### Survey of minimum direct gap, electron affinity and ionisation energy across films that contain zinc

For 6 films that contain zinc, the minimum direct gap, electron affinity and ionisation energy were calculated with revPBE+D3(BJ) using Quantum ESPRESSO, and the results are collected in the table below. Note on method: the structures were relaxed with PBE ahead of, and independently of, the calculations reported here.

```
crystal             crystal structure                    film  minimum direct gap (eV)  electron affinity (eV)  ionisation energy (eV)
Zn2TeSe(110)                        –  9 Å, Se at the surface                     1.41                   3.947                   5.358
Mg2Zn2HgTe5(11-20)                R3m                   9.0 Å                     1.60                   3.724                   5.327
ZnSe(10-10)                  wurtzite                  10.5 Å                     1.74                   3.856                   5.600
ZnTe(110)                           –  9 Å, Te at the surface                     1.83                   3.329                   5.158
Zn2SeS(11-20)                    P3m1                   9.9 Å                     2.24                   3.580                   5.815
MgZnO2(11-20)                   P-6m2                   8.8 Å                     2.36                   3.316                   4.817
```

In terms of minimum direct gap, MgZnO2(11-20) (2.36 eV) and Zn2TeSe(110) (1.41 eV) mark the two ends of the range. Crystals with a larger minimum direct gap tend, on the whole, to have a smaller electron affinity. ZnSe(10-10) and Mg2Zn2HgTe5(11-20) illustrate an exception: the minimum direct gap of ZnSe(10-10) (1.74 eV) is larger than that of Mg2Zn2HgTe5(11-20) (1.60 eV), but the electron affinity of ZnSe(10-10) (3.856 eV) is larger than that of Mg2Zn2HgTe5(11-20) (3.724 eV).